Calculated lattice parameter b and mean nearest-neighbour distance for crystals of space group Pm that contain antimony

PET-OMat-S+D3(BJ) calculations with UPET were performed for 8 crystals of space group Pm that contain antimony, and the resulting lattice parameter b and mean nearest-neighbour distance are given in the table. Unlike the other quantities, the mean atomic mass is fixed by the chemical formula and requires no calculation.

```
crystal          b (Å)  mean atomic mass (u)  mean nearest-neighbour distance (Å)
AlIn3Sb4        4.5519                 107.3                                2.750
Bi3SbTe5Se      4.3269                 146.6                                3.012
Bi2Sb2Te3Se3    4.2214                 128.1                                2.905
Sb4Te3Se3       4.1076                 110.7                                2.775
Bi4Sb4Te3Se3S6  4.0953                 106.8                                2.806
Sb4SeS3I4       4.0577                  97.5                                2.740
Sb8Te3Se9       4.0544                 103.4                                2.723
Ta3SbO10        3.8642                  58.9                                1.937
```

Among the crystals listed, AlIn3Sb4 exhibits the largest lattice parameter b, at 4.5519 Å, while Ta3SbO10 exhibits the smallest, at 3.8642 Å. A larger lattice parameter b is generally accompanied by a higher mean atomic mass, although the trend is not strict. An exception is provided by AlIn3Sb4 and Bi2Sb2Te3Se3: AlIn3Sb4 has the larger lattice parameter b (4.5519 Å against 4.2214 Å), yet its mean atomic mass is lower (107.3 u against 128.1 u).